### Comparing defect formation energy and outward shift of the neighbours across point defects in crystals that contain oxygen

The table lists 13 point defects in crystals that contain oxygen together with their defect formation energy and outward shift of the neighbours. All values were calculated with SevenNet-l3i5 in SevenNet.

```
crystal	crystal structure	defect	defect formation energy (eV)	mean outward shift of neighbours (Å)
La2Lu2Y2O9	P3m1	Lu-on-Y antisite (site 1 of 2), cell of 45 atoms	-0.171	-0.065
BiSbO4	C2/c	Bi-on-Sb antisite, cell of 36 atoms	2.480	0.112
SiGeSn2O8	Immm	O vacancy (next to 1 Ge and 2 Sn), cell of 23 atoms	3.960	-0.096
MgCdSn2O6	Cm	O vacancy (site 5 of 6), cell of 29 atoms	4.171	-0.001
Ba2LaNbO6	I4/m	O vacancy (4-fold site), cell of 39 atoms	5.073	0.126
ZrO2	Pca2_1	Zr vacancy, cell of 23 atoms	5.263	0.263
MgZn5O6	C222	Zn vacancy (site 2 of 3), cell of 23 atoms	5.439	0.196
Ba2ZrTiO6	Fm-3m	O vacancy, cell of 29 atoms	5.633	0.082
ZrHfTi2O8	Pmm2	O vacancy (site 5 of 8), cell of 23 atoms	6.140	0.071
Mg5ZnO6	Cmmm	Mg vacancy (site 3 of 3), cell of 23 atoms	7.376	0.115
Na2AlGaO4	Pc	Ga vacancy, cell of 31 atoms	9.591	0.224
La3YO6	P3m1	La vacancy (site 1 of 3), cell of 39 atoms	11.589	0.399
NaGdO2	I4_1/amd	Gd vacancy, cell of 31 atoms	11.773	0.233
```

Most crystals with a larger outward shift of the neighbours also have a higher defect formation energy. This is a tendency, not a strict rule. The O vacancy in Ba2LaNbO6 and the O vacancy in ZrHfTi2O8 go against this tendency. The O vacancy in Ba2LaNbO6 has the larger outward shift of the neighbours of the two (0.126 Å and 0.071 Å), but its defect formation energy of 5.073 eV is lower than that of the O vacancy in ZrHfTi2O8, which is 6.140 eV. Of all the crystals here, the Gd vacancy in NaGdO2 has the highest defect formation energy, with 11.773 eV. The lowest defect formation energy is found for the Lu-on-Y antisite in La2Lu2Y2O9, with -0.171 eV.

These defect energies are for neutral defects. The atoms that are added or removed are exchanged with the pure elements.